Calculations with PBE in VASP were performed for 8 crystals of four elements, and the resulting bulk modulus, formation energy, shear modulus and band gap are collected in the table below.

| crystal | structure | bulk modulus (GPa) | formation energy (eV/atom) | shear modulus (GPa) | band gap (eV) |
|---|---|---|---|---|---|
| LiMgCdPd | F-43m | 66.4 | −0.4586 | 23.35 | 0.00 |
| ScV2BrN2 | P-6m2 | 148.3 | −0.9139 | 67.21 | 0.00 |
| Mg2ZnCdS4 | Pm | 57.8 | −1.0598 | 20.95 | 2.19 |
| Cs2Al2SO3 | R-3m | 64.6 | −2.2131 | 34.56 | 3.48 |
| ZrSi2SnO8 | Immm | 225.6 | −2.4051 | 118.30 | 2.19 |
| Cs2GaAgF6 | Fm-3m | 40.6 | −2.4304 | 10.30 | 2.66 |
| Ba2Hf2S3O3 | Fmmm | 103.8 | −2.5174 | 64.85 | 0.86 |
| Y2SiGeO7 | Cm | 127.8 | −2.9336 | 52.12 | 4.40 |

A larger band gap tends to go with a lower formation energy in this table. An exception is found in Cs2Al2SO3 and Ba2Hf2S3O3: Cs2Al2SO3 has the larger band gap of the two (3.48 eV against 0.86 eV), yet its formation energy is higher than that of Ba2Hf2S3O3 (−2.2131 eV/atom against −2.5174 eV/atom). The band gaps given here were calculated with PBE and are therefore usually smaller than measured ones. Whether each of these crystals can actually be made is not established by such calculations. Some are known only on paper.